## Table of lattice parameter b and lattice parameter a for crystals of space group P1 that contain nitrogen

Listed below are 10 crystals of space group P1 that contain nitrogen with their lattice parameter b and lattice parameter a. All values were calculated with r2SCAN in VASP.

| crystal | b (Å) | a (Å) |
|---|---|---|
| Ta6NbSbN8O8 | 7.7399 | 6.81 |
| Al3Ga5P4N4 | 7.0069 | 6.04 |
| Al3GaPN3 | 6.2632 | 6.26 |
| Mg5ZnAl4N8 | 6.2579 | 5.49 |
| Zr2Zn4SiGeN8 | 5.7152 | 5.25 |
| CuAsN2 | 5.6119 | 5.43 |
| Zn4SiGeSn2N8 | 5.6037 | 5.30 |
| Mg3CdSi2Ge2N8 | 5.4277 | 5.15 |
| Ta4Nb2CN2 | 5.3334 | 4.93 |
| Ta3NbV2N3 | 5.1704 | 4.83 |

The lattice parameter a ranges from 4.83 Å for Ta3NbV2N3 to 6.81 Å for Ta6NbSbN8O8. Where the lattice parameter a is larger, the lattice parameter b is mostly larger too. This does not hold for Al3GaPN3 and Al3Ga5P4N4. The lattice parameter a of Al3GaPN3 is larger (6.26 Å against 6.04 Å), but its lattice parameter b is smaller, at 6.2632 Å against 7.0069 Å. The 3 crystals that contain aluminium have a mean lattice parameter a of 5.93 Å, and the others one of 5.39 Å.